Below are the maximum zone-centre phonon frequency without LO shift and formation energy of 8 crystals of space group I4_1md. The values are results of LDA calculations carried out with VASP 6.6.1.

\begin{tabular}{lrr}
\hline
crystal & max. phonon at Γ, no LO shift (cm⁻¹) & formation energy (eV/atom) \\
\hline
HfSiO4 & 916.5 & -3.389 \\
TaAs & 261.4 & -0.619 \\
ZrSiO4 & 898.7 & -3.306 \\
NbN & 595.9 & -1.553 \\
SiGeO4 & 900.4 & -2.606 \\
SnSiO4 & 878.8 & -2.480 \\
NbAs & 269.1 & -0.768 \\
LaAlPb & 320.7 & -0.381 \\
\hline
\end{tabular}

Of all crystals in the table, HfSiO4 has the highest maximum zone-centre phonon frequency without LO shift, at 916.5 cm⁻¹. TaAs has the lowest, at 261.4 cm⁻¹. Crystals with a higher formation energy mostly have a lower maximum zone-centre phonon frequency without LO shift. SiGeO4 has a higher formation energy than ZrSiO4 (-2.606 eV/atom against -3.306 eV/atom), but its maximum zone-centre phonon frequency without LO shift is higher (900.4 cm⁻¹ against 898.7 cm⁻¹). Averaged over the 4 crystals that contain oxygen, the maximum zone-centre phonon frequency without LO shift is 898.6 cm⁻¹, compared with 361.8 cm⁻¹ for the remaining crystals.